Calculations with PBE in CP2K gave the effective electron mass, density and formation energy of 7 crystals of space group Fm-3m, which are collected in the table below. The mean atomic mass was determined from the chemical formula and not from the calculations.

```
crystal     electron mass (mₑ)  density (g/cm³)  mean atomic mass (u)  formation energy (eV/atom)
Rb2PtI6                  0.391             4.80                   125                     −0.9652
K2PtBr6                  0.499             4.22                    84                     −1.1023
Cs2AgAsCl6               0.340             3.69                    66                     −1.2777
LaNbPb2O6                0.282             7.51                    74                     −2.0553
ScNbPb2O6                0.270             7.81                    65                     −2.2490
K2MgZnF6                 0.530             3.37                    28                     −2.8819
BaCaZr2O6                0.497             5.10                    46                     −3.2092
```

The table showed a tendency for the density to be lower in crystals where the effective electron mass was larger. This tendency did not hold for BaCaZr2O6 and Cs2AgAsCl6. Although BaCaZr2O6 had the larger effective electron mass (0.497 mₑ against 0.340 mₑ), its density of 5.10 g/cm³ was higher than the 3.69 g/cm³ of Cs2AgAsCl6. The density ranged from 3.37 g/cm³ for K2MgZnF6 to 7.81 g/cm³ for ScNbPb2O6.